## Change in volume per atom and substitution energy for a set of point defects in crystals that contain zinc

The data set covers 7 point defects in crystals that contain zinc. For each of them the table gives the change in volume per atom and substitution energy, calculated with SevenNet-0 in SevenNet 0.13.0.

\begin{tabular}{lrrrr}
\hline
crystal & crystal structure & defect & change in volume (\%) & substitution energy (eV) \\
\hline
ZnO & wurtzite & Nb-doped, cell of 36 atoms & 2.189 & 1.072 \\
ZnSiN2 & Pna2\_1 & Ag-doped, cell of 32 atoms & 1.595 & 2.902 \\
Zn2Al3GaO8 & R-3m & N-doped, cell of 28 atoms & 0.925 & 5.034 \\
ZnS & P6\_3mc & Cl-doped, cell of 48 atoms & 0.528 & 0.167 \\
Mg2Zn3S5 & R3m & Li-doped, cell of 40 atoms & -0.303 & 1.032 \\
Ba2ZnAsN & P2\_1/m & Cu-doped, cell of 40 atoms & -0.602 & 0.536 \\
Cu2ZnSnS4 & I-42m & Be-doped, cell of 32 atoms & -3.686 & -0.666 \\
\hline
\end{tabular}

I find the largest change in volume per atom for Nb-doped ZnO (2.189 %) and the smallest change in volume per atom for Be-doped Cu2ZnSnS4 (-3.686 %). I see a tendency for crystals with a larger change in volume per atom to have a higher substitution energy too, with some exceptions. Against this tendency, the substitution energy of Nb-doped ZnO (1.072 eV) is lower than that of N-doped Zn2Al3GaO8 (5.034 eV), although Nb-doped ZnO has a larger change in volume per atom (2.189 % against 0.925 %). The 3 crystals that contain sulfur have a mean change in volume per atom of -1.154 %, the others one of 1.027 %.

I treat every defect as neutral, and the energies are given for exchange of atoms with the pure elements.